# Table of Young's modulus and elastic constant C13 for crystals of space group P4mm

For 7 crystals of space group P4mm, the table gives the Young's modulus and elastic constant C13 as calculated with PET-MAD-S 1.6 in UPET 0.3.1.

```
crystal      Young's modulus (GPa)  C13 (GPa)
Nb2W2CN                      351.1        176
Ta2Si3Ge                     302.3         81
La2AsClF2                     80.7         60
BaSrCu2S2F2                   80.5         51
LaYPt4Ge4                     74.6        115
Ca4ZnBi                       44.1         18
Li2PbSbP                      21.6         27
```

Crystals with a higher elastic constant C13 mostly have a higher Young's modulus as well. LaYPt4Ge4 and La2AsClF2 run against this tendency. LaYPt4Ge4 has the higher elastic constant C13, 115 GPa against 60 GPa, but its Young's modulus, 74.6 GPa, is lower than the 80.7 GPa of La2AsClF2. The Young's modulus ranges from 21.6 GPa for Li2PbSbP to 351.1 GPa for Nb2W2CN.